# Mean nearest-neighbour distance and maximum zone-centre phonon frequency without LO shift across crystals of three elements

What we had here were 13 crystals of three elements, and for each of them we calculated the mean nearest-neighbour distance and maximum zone-centre phonon frequency without LO shift with PET-OMat-S, using UPET 0.3.1.

\begin{tabular}{lrr}
\hline
crystal & mean nearest-neighbour distance (Å) & max. phonon at Γ, no LO shift (cm⁻¹) \\
\hline
FeBC (P6\_3mc) & 1.75 & 939.26 \\
ZrWC2 (P4/mmm) & 2.24 & 630.11 \\
ZnNi3N (Pm-3m) & 2.03 & 590.26 \\
Al2BiP (P3m1) & 2.50 & 412.03 \\
TiW3Si8 (Immm) & 2.62 & 404.30 \\
Al4CuRh (I422) & 2.57 & 339.16 \\
TiNb4Ru5 (P4/mmm) & 2.73 & 274.53 \\
CoNiRu2 (P-6m2) & 2.54 & 273.79 \\
CoCu5Ag2 (P3m1) & 2.57 & 245.39 \\
CoNiSn2 (Pnnm) & 2.60 & 241.27 \\
Ta2W2Mo (Cm) & 2.77 & 212.58 \\
PtRhIr2 (P4/mmm) & 2.67 & 188.61 \\
InNi2Sn (Heusler) & 2.74 & 155.78 \\
\hline
\end{tabular}

As a tendency rather than a strict rule, the crystals with the larger mean nearest-neighbour distances had the lower maximum zone-centre phonon frequencies without LO shift. One exception was TiW3Si8 against CoNiRu2. TiW3Si8 had the larger mean nearest-neighbour distance (2.62 Å against 2.54 Å), yet its maximum zone-centre phonon frequency without LO shift was higher, 404.30 cm⁻¹ against 273.79 cm⁻¹. For maximum zone-centre phonon frequency without LO shift, the range ran from 155.78 cm⁻¹ for InNi2Sn up to 939.26 cm⁻¹ for FeBC.